### Crystals of three elements: calculated transverse speed of sound, shear modulus and mean nearest-neighbour distance

The table lists the transverse speed of sound, shear modulus and mean nearest-neighbour distance of 10 crystals of three elements, calculated at the Stillinger-Weber level with LAMMPS. The mean atomic mass requires no calculation and is obtained from the chemical formula.

```json
[
  {"crystal": "ZnHg4Te5", "structure": "Imm2", "mean atomic mass (u)": 150.6, "transverse speed of sound (km/s)": 1.414, "shear modulus (GPa)": 15.4, "mean nearest-neighbour distance (Å)": 2.73},
  {"crystal": "CdHg2Te3", "structure": "P3m1", "mean atomic mass (u)": 149.4, "transverse speed of sound (km/s)": 1.483, "shear modulus (GPa)": 16.1, "mean nearest-neighbour distance (Å)": 2.80},
  {"crystal": "ZnCd3Te4", "structure": "Pm", "mean atomic mass (u)": 114.1, "transverse speed of sound (km/s)": 1.868, "shear modulus (GPa)": 20.4, "mean nearest-neighbour distance (Å)": 2.73},
  {"crystal": "Hg4TeS3", "structure": "I-42m", "mean atomic mass (u)": 128.3, "transverse speed of sound (km/s)": 1.626, "shear modulus (GPa)": 20.8, "mean nearest-neighbour distance (Å)": 2.58},
  {"crystal": "Zn5Te4Se", "structure": "Imm2", "mean atomic mass (u)": 91.6, "transverse speed of sound (km/s)": 2.097, "shear modulus (GPa)": 24.6, "mean nearest-neighbour distance (Å)": 2.57},
  {"crystal": "HgCdSe2", "structure": "P6_3mc", "mean atomic mass (u)": 117.7, "transverse speed of sound (km/s)": 1.875, "shear modulus (GPa)": 24.6, "mean nearest-neighbour distance (Å)": 2.62},
  {"crystal": "CdHg3S4", "structure": "P-43m", "mean atomic mass (u)": 105.3, "transverse speed of sound (km/s)": 2.008, "shear modulus (GPa)": 28.1, "mean nearest-neighbour distance (Å)": 2.53},
  {"crystal": "Zn6Se5S", "structure": "Cm", "mean atomic mass (u)": 68.3, "transverse speed of sound (km/s)": 2.417, "shear modulus (GPa)": 29.7, "mean nearest-neighbour distance (Å)": 2.42},
  {"crystal": "Cd4TeS3", "structure": "P-43m", "mean atomic mass (u)": 84.2, "transverse speed of sound (km/s)": 2.548, "shear modulus (GPa)": 33.6, "mean nearest-neighbour distance (Å)": 2.58},
  {"crystal": "Zn5Cd3S8", "structure": "Pm", "mean atomic mass (u)": 57.5, "transverse speed of sound (km/s)": 2.847, "shear modulus (GPa)": 35.9, "mean nearest-neighbour distance (Å)": 2.37}
]
```

A higher shear modulus is, for the most part, accompanied by a smaller mean nearest-neighbour distance. A counterexample is given by Cd4TeS3 and CdHg3S4. With a shear modulus of 33.6 GPa, Cd4TeS3 exceeds CdHg3S4 (28.1 GPa) in this respect, but its mean nearest-neighbour distance, 2.58 Å, is larger than the 2.53 Å found for CdHg3S4.